The table lists the volume per atom, density and net spin moment per atom of 10 crystals of three elements, calculated with PBE in VASP.

```
crystal   structure  volume per atom (Å³)  density (g/cm³)  net moment per atom (μB)
MnCdTe2      Pmn2_1                  34.1            5.146                     1.250
CoNiPt2        Pmm2                  13.5           15.594                     0.823
HfNiO3          R-3                  11.4            8.273                     0.400
TaVO4          P2_1                  10.5            7.809                     0.333
LiCo6N4       P-6m2                   8.5            7.404                     0.289
Ag2PtIr        Pmm2                  16.2           15.472                     0.048
Sr2RuO4      I4/mmm                  13.9            5.806                     0.039
CrFeAs4        P2/m                  16.3            6.907                     0.000
SrCr2As2     I4/mmm                  20.2            5.615                     0.000
MnGeS2         C2/m                  18.6            4.276                     0.000
```

The largest volume per atom in the table belongs to MnCdTe2 (34.1 Å³). The smallest belongs to LiCo6N4 (8.5 Å³). A higher density is, for the most part, accompanied by a smaller volume per atom. The tendency does not hold for CoNiPt2 compared with LiCo6N4. Although the density of CoNiPt2 is higher, 15.594 g/cm³ as opposed to 7.404 g/cm³, its volume per atom of 13.5 Å³ is larger than the 8.5 Å³ of LiCo6N4. Density is the mean atomic mass divided by the volume per atom. For CoNiPt2, the larger volume per atom is outweighed by a heavier mean atomic mass, 126.95 u compared with 37.87 u for LiCo6N4, and CoNiPt2 is therefore the denser crystal. Separating the table into the 3 crystals that contain oxygen and the rest gives mean values of volume per atom of 11.9 Å³ and 18.2 Å³, respectively.